Table: in-plane Young's modulus, band gap and mean nearest-neighbour distance of sheets that contain arsenic

This table gives calculated values of the in-plane Young's modulus, band gap and mean nearest-neighbour distance for 10 sheets that contain arsenic. All calculations were carried out with PBEsol in GPAW 26.7.0.

| crystal | in-plane Young's modulus (N/m) | band gap (eV) | mean nearest-neighbour distance (Å) |
|---|---|---|---|
| LuTlAsCl | 52.22 | 1.683 | 2.79 |
| SbAsS3 | 79.35 | 0.783 | 2.59 |
| NbAsSe4 | 49.54 | 0.000 | 2.53 |
| BAs | 118.65 | 0.748 | 1.95 |
| TaAsSe4 | 50.07 | 0.000 | 2.53 |
| CdAsO3 | 60.52 | 1.129 | 1.86 |
| Cd2AsPO6 | 61.67 | 1.320 | 1.78 |
| SiPbAs2 | 65.47 | 0.207 | 2.45 |
| VAsSe4 | 61.13 | 0.000 | 2.47 |
| NaLuAsCl | 47.76 | 0.859 | 2.77 |

Averaged over the 3 crystals that contain selenium, the band gap is 0.000 eV. The remaining crystals average 0.961 eV. No clear trend links the band gap to the in-plane Young's modulus in these results.